Computed minimum direct gaps of crystals of space group P-3m1

The table lists the minimum direct gaps of 12 crystals of space group P-3m1, which we calculate with HSE06@PBE in GPAW. We take the crystal structures as relaxed with PBE+D3(BJ) and do not relax them again. The formula alone fixes the mean atomic mass, so the calculations do not affect it.

```
crystal    minimum direct gap (eV)  mean atomic mass (u)
HfSnSe4                        1.7                102.18
HfPtSe2S2                      1.8                 99.27
PtSnSe2S2                      1.5                 89.31
GaInSeS                        1.3                 73.89
ZrHf2S6                        2.6                 71.17
HfSnS4                         2.5                 70.91
HfSn2S6                        2.5                 67.59
In2S3                          1.9                 65.16
HfSn4S10                       2.4                 64.93
MgB2Br8                        3.3                 62.29
HfSnO4                         3.8                 60.20
AlBN2                          3.6                 16.45
```

The minimum direct gap ranges from 1.3 eV for GaInSeS to 3.8 eV for HfSnO4. A larger minimum direct gap tends to go with a lower mean atomic mass in this set. ZrHf2S6 and In2S3 run against this tendency: ZrHf2S6 has the larger minimum direct gap of the two (2.6 eV against 1.9 eV), yet its mean atomic mass, 71.17 u, is higher than that of In2S3, 65.16 u. Another exception involves HfSnSe4 and GaInSeS. Although the minimum direct gap of HfSnSe4 is larger (1.7 eV against 1.3 eV), the mean atomic mass of HfSnSe4 is higher than that of GaInSeS (102.18 u against 73.89 u).